**Table of maximum gap near the Fermi level and substitution energy, point defects in crystals that contain lanthanum**

Calculated values (PBE, SIESTA) of the maximum gap near the Fermi level and substitution energy are tabulated for 7 point defects in crystals that contain lanthanum.

| crystal | crystal structure | defect | max. gap near the Fermi level (eV) | substitution energy (eV) |
|---|---|---|---|---|
| LaCuSO | P4/nmm | Sb-doped, cell of 32 atoms | 1.5 | 2.4 |
| CaLa2SnO6 | R-3 | Bi-doped, cell of 40 atoms | 1.8 | 2.9 |
| LaTaO4 | Cmc2_1 | N-doped, cell of 24 atoms | 2.0 | 5.3 |
| La2O3 | P-3m1 | As-doped, cell of 30 atoms | 2.4 | 8.1 |
| LaYAlGaO6 | R3 | Cd-doped, cell of 40 atoms | 3.7 | 7.6 |
| La2Hf2O7 | Fd-3m | N-doped, cell of 44 atoms | 4.1 | 5.7 |
| KLaF4 | Pmn2_1 | Na-doped, cell of 24 atoms | 6.3 | 0.3 |

In this set, the substitution energy and the maximum gap near the Fermi level appear unrelated. The highest substitution energy in the table is found for As-doped La2O3 (8.1 eV), the lowest for Na-doped KLaF4 (0.3 eV). The energies listed are for neutral defects, with the pure elements as the source and sink of the exchanged atoms.